Computed density, elastic constant C44, elastic constant C11 and Young's modulus for crystals that contain copper

We calculated the density, elastic constant C44, elastic constant C11 and Young's modulus of 18 crystals that contain copper with MACE-MPA-0, using MACE 0.3.16. The results are given in the table.

| crystal | density (g/cm³) | C44 (GPa) | C11 (GPa) | Young's modulus (GPa) |
|---|---|---|---|---|
| TaNi3CuW (R3m) | 13.2 | 90.6 | 414.4 | 279.45 |
| NiCu2Ir (P3m1) | 12.5 | 57.8 | 329.0 | 193.06 |
| Cu9Pt2Rh (P4/mmm) | 11.4 | 90.3 | 185.1 | 149.50 |
| CuPtRuMo9 (P4mm) | 11.1 | 53.0 | 260.3 | 94.78 |
| ZrTaCu (I4mm) | 10.5 | 50.0 | 166.9 | 84.50 |
| ZrCu2Hg (Heusler) | 10.5 | 79.2 | 150.6 | 128.02 |
| TaAl2Cu (I-4m2) | 8.1 | 71.2 | 187.2 | 125.20 |
| AlCuRh (P3m1) | 7.8 | 53.2 | 208.4 | 145.66 |
| Al4NiCu2Pt (P4/mmm) | 7.7 | 80.2 | 160.7 | 91.61 |
| Ti2CoCuSb2 (R3m) | 7.3 | 54.6 | 197.3 | 146.62 |
| AlCoCu2 (R3m) | 7.3 | 50.9 | 208.7 | 138.33 |
| Li2TlCuO2 (I4mm) | 6.8 | 2.1 | 86.3 | 35.57 |
| Ga2InCuO4 (P-6m2) | 6.4 | 31.1 | 217.1 | 145.10 |
| Zn5CuO6 (P31m) | 5.4 | 29.3 | 172.3 | 89.35 |
| MgCu2Si (P6_3/mmc) | 5.2 | 0.4 | 127.3 | 45.41 |
| SrCu3O4 (P4/mmm) | 5.1 | 12.0 | 277.8 | 87.67 |
| Sc4Cu3AgO8 (R-3m) | 4.7 | 15.5 | 196.6 | 106.87 |
| Mg3Zn2CuO6 (P3m1) | 4.1 | 36.2 | 191.8 | 103.17 |

There is a tendency for the elastic constant C44 to increase with the density. Compare CuPtRuMo9 and Al4NiCu2Pt. The density is 11.1 g/cm³ for CuPtRuMo9 and 7.7 g/cm³ for Al4NiCu2Pt. The elastic constant C44 of CuPtRuMo9, 53.0 GPa, is nevertheless lower than that of Al4NiCu2Pt, 80.2 GPa. A second deviation occurs for Li2TlCuO2 and Mg3Zn2CuO6. Although the density of Li2TlCuO2 is higher (6.8 g/cm³ against 4.1 g/cm³), its elastic constant C44 is lower (2.1 GPa against 36.2 GPa). Of all entries, TaNi3CuW has the highest density (13.2 g/cm³). Mg3Zn2CuO6 has the lowest (4.1 g/cm³). Averaged over the 6 crystals that contain oxygen, the density is 5.4 g/cm³. The other crystals average 9.4 g/cm³.